Calculated band gaps of crystals of space group P3_121

Listed: band gaps of 15 crystals of space group P3_121, computed with HSE06@PBE in GPAW 26.7.0. A separate PBEsol relaxation preceded these calculations. The mean atomic mass is not a calculated result. It follows from the formula.

```json
[
  {"crystal": "BeF2", "band gap (eV)": 10.703, "mean atomic mass (u)": 15.67},
  {"crystal": "SiO2", "band gap (eV)": 7.592, "mean atomic mass (u)": 20.03},
  {"crystal": "AlPO4", "band gap (eV)": 7.614, "mean atomic mass (u)": 20.33},
  {"crystal": "Al2O3", "band gap (eV)": 5.360, "mean atomic mass (u)": 20.39},
  {"crystal": "GaPO4", "band gap (eV)": 6.568, "mean atomic mass (u)": 27.45},
  {"crystal": "AlAsO4", "band gap (eV)": 6.000, "mean atomic mass (u)": 27.65},
  {"crystal": "GaAsO4", "band gap (eV)": 5.136, "mean atomic mass (u)": 34.77},
  {"crystal": "Ga2O3", "band gap (eV)": 3.456, "mean atomic mass (u)": 37.49},
  {"crystal": "InAsO4", "band gap (eV)": 4.182, "mean atomic mass (u)": 42.29},
  {"crystal": "In2O3", "band gap (eV)": 1.511, "mean atomic mass (u)": 55.53},
  {"crystal": "BaZnO2", "band gap (eV)": 4.042, "mean atomic mass (u)": 58.68},
  {"crystal": "SiSe2", "band gap (eV)": 2.307, "mean atomic mass (u)": 62.01},
  {"crystal": "HfO2", "band gap (eV)": 6.028, "mean atomic mass (u)": 70.16},
  {"crystal": "GeSe2", "band gap (eV)": 1.728, "mean atomic mass (u)": 76.86},
  {"crystal": "CdTe", "band gap (eV)": 0.837, "mean atomic mass (u)": 120.00}
]
```

BeF2 has the largest band gap in the table, at 10.703 eV. CdTe has the smallest, at 0.837 eV. A larger band gap mostly goes with a lower mean atomic mass here. Against this trend, the mean atomic mass of HfO2 (70.16 u) is higher than that of Ga2O3 (37.49 u), even though the band gap of HfO2 (6.028 eV) is larger than that of Ga2O3 (3.456 eV).